Below are 16 crystals that contain tellurium with their density, band gap and formation energy. Each value was calculated in VASP with r2SCAN.

```
crystal,structure,density (g/cm³),band gap (eV),formation energy (eV/atom)
InCu2BTe4,I-4,6.12,1.0,-0.103
Ge2TeS,P4/mmm,5.41,0.0,0.027
Sb3As5Te6,Pm,6.08,0.0,0.003
Mg2Zn3Cd2HgTe8,Cm,5.44,1.4,-0.627
Pb5Te2SeS2,I4mm,7.63,0.8,-0.557
Pb6Te2SeS3,C2/m,7.81,0.8,-0.601
ZnCd5Te3Se3,Cm,5.59,0.8,-0.641
YGa3Te4,I422,6.22,0.0,-0.495
Mg2Ge2Te3S3,Cm,4.30,0.0,-0.453
V4GaTe8,F-43m,6.20,0.0,-0.525
HgCdTe2,P-6m2,6.69,0.0,-0.225
Sn6Te3Se2S,C2/m,6.09,0.0,-0.320
Pb4TeSeS2,Pmmm,7.72,0.4,-0.585
Sc5ZrVTe2,Amm2,5.06,0.0,-0.625
La3YTe4O4,C2,6.49,0.0,-2.601
HfMoTe2Se2,P2/m,7.24,0.0,-0.681
```

Among these crystals, the density of Pb6Te2SeS3 is highest, at 7.81 g/cm³. The density of Mg2Ge2Te3S3 is lowest, at 4.30 g/cm³. The density does not follow the formation energy in any clear way in these data. 3 crystals in the table contain lead. Their mean density is 7.72 g/cm³, against 5.92 g/cm³ for the rest.